For 10 crystals of four elements, the band gaps were calculated with TASK in GPAW 26.7.0. The results are given in the following table. Prior to these calculations, all structures were relaxed with r2SCAN. The mean atomic mass listed in the table is obtained from the formula and not from the calculations.

| crystal | mean atomic mass (u) | band gap (eV) |
|---|---|---|
| Ge4Sn3Te6Se (Cm) | 106.5 | 0.6 |
| Al6As3P2N (P3m1) | 38.6 | 1.5 |
| Mg2InCuSe4 (Cm) | 67.9 | 0.6 |
| Mg2HfGeO6 (R3) | 39.6 | 6.1 |
| LaScAl2O6 (P-3m1) | 33.4 | 4.9 |
| LaLuAl2O6 (P-3m1) | 46.4 | 5.3 |
| SrTiPb2O6 (P4mm) | 64.6 | 1.4 |
| BaTiPb2O6 (P4mm) | 69.6 | 0.9 |
| MgZn2Se2S (Imm2) | 57.5 | 3.5 |
| Ca2Mg4Bi3Sb (P3m1) | 92.6 | 1.9 |

- In general, crystals with a larger band gap have a lower mean atomic mass, although the relation is not strict.
- One exception is Mg2HfGeO6, compared with LaScAl2O6. Although the band gap of Mg2HfGeO6 is larger (6.1 eV against 4.9 eV), its mean atomic mass (39.6 u) is higher than that of LaScAl2O6 (33.4 u).
- Separating the 5 crystals that contain oxygen from the rest gives mean band gaps of 3.7 eV and 1.6 eV, respectively.